Below, 15 crystals that contain silicon are listed together with their Debye temperature and formation energy. All values were computed in MACE with MACE-MPA-0+D3(BJ).

| crystal | elastic Debye temperature (K) | formation energy (eV/atom) |
|---|---|---|
| Si3SnC4 (P-43m) | 736.9 | 0.0116 |
| TiSiC2 (P3m1) | 648.1 | -0.1304 |
| Be2SiGeAs4 (I-4) | 383.5 | -0.1715 |
| Be2SiGeP4 (I-4) | 548.6 | -0.3288 |
| Cd2SiGeN4 (I-4) | 457.1 | -0.4066 |
| SiGe2PbN4O2 (P1) | 350.2 | -0.6637 |
| Ti4Ni4SiGe3 (P-43m) | 457.3 | -0.6794 |
| Zr3Si3N8 (Pm) | 308.2 | -1.1561 |
| Si2GePbO8 (C2) | 261.9 | -2.1009 |
| MgZn3Si2Sn2O12 (R3) | 441.0 | -2.1671 |
| Mg2SiGeO6 (C2/m) | 725.7 | -2.5424 |
| MgSiO3 (R-3c) | 644.8 | -2.7567 |
| Al2SiGeO7 (Cm) | 688.0 | -2.7674 |
| HfSi2GeO8 (P-1) | 754.3 | -2.7838 |
| Hf2SiGeO8 (P-1) | 584.0 | -2.9873 |

No clear relation between formation energy and Debye temperature is apparent in this table.